The table below lists the change in volume per atom, distance to the site's neighbours and maximum gap near the Fermi level of 9 point defects in crystals that contain germanium, all calculated with r2SCAN in the unnamed plane-wave code.

```
crystal	crystal structure	defect	change in volume (%)	mean distance to neighbours (Å)	max. gap near the Fermi level (eV)
Ge4Te3S	Cm	Sb-doped, cell of 32 atoms	1.0	2.76	0.3
Si3Ge4	Imm2	8.33% As	0.7	2.50	0.4
GeO2	P3_121	16.7% Se	21.9	2.30	2.3
Ge	diamond	3.12% P	0.3	2.43	0.2
CaGe2O5	P-1	5% Se	4.9	2.35	2.8
ZnCu2GeS4	Pmn2_1	Cl-doped, cell of 32 atoms	1.7	2.53	0.4
GeS2	I-42d	12.5% Te	6.5	2.56	2.0
Mg2GeO4	spinel	Cd-doped, cell of 56 atoms	1.6	2.23	3.6
Ge3N4	P6_3/m	16.7% Ag	0.8	2.07	0.7
```

Broadly speaking, the crystals with a larger maximum gap near the Fermi level are also those with a larger change in volume per atom, though the link is a tendency rather than a rule. One exception is Cd-doped Mg2GeO4 compared with GeS2 with 12.5% Te. Its maximum gap near the Fermi level of 3.6 eV exceeds the 2.0 eV of GeS2 with 12.5% Te, while its change in volume per atom of 1.6 % is smaller than the 6.5 % of GeS2 with 12.5% Te.